The following table gives calculated values for the formation energy, band gap and lattice parameter a of 10 crystals of space group P3m1 that contain phosphorus. The calculations were carried out in VASP 6.6.1 with LAK. The column of mean atomic masses requires no calculation of this kind, since it is determined by the formula alone.

| crystal | formation energy (eV/atom) | band gap (eV) | mean atomic mass (u) | a (Å) |
|---|---|---|---|---|
| Al5BP6 | -0.551 | 1.45 | 27.6 | 3.78 |
| AlB2PN2 | -0.672 | 0.78 | 17.9 | 3.00 |
| InB2PN2 | -0.127 | 0.76 | 32.6 | 3.18 |
| GaB2PN2 | -0.428 | 1.50 | 25.1 | 3.04 |
| CsKSn2P2 | -0.417 | 1.04 | 78.6 | 4.11 |
| Al3SbPN | -0.306 | 0.00 | 41.3 | 3.78 |
| In2BAsP2 | 0.025 | 0.00 | 62.9 | 3.99 |
| Al3PN2 | -0.962 | 0.00 | 23.3 | 3.34 |
| Al3SbAsP | -0.452 | 1.12 | 51.4 | 4.12 |
| AlGaInP3 | -0.567 | 1.87 | 50.7 | 4.00 |

There is a general tendency for the lattice parameter a to be larger where the mean atomic mass is higher. The trend does not hold for InB2PN2 and Al5BP6. Although the mean atomic mass of InB2PN2 is higher (32.6 u compared with 27.6 u), its lattice parameter a of 3.18 Å is smaller than the 3.78 Å of Al5BP6. In the series AlB2PN2 3.00 Å, GaB2PN2 3.04 Å, InB2PN2 3.18 Å, a single element is replaced by the next one down its group, and each replacement raises the lattice parameter a.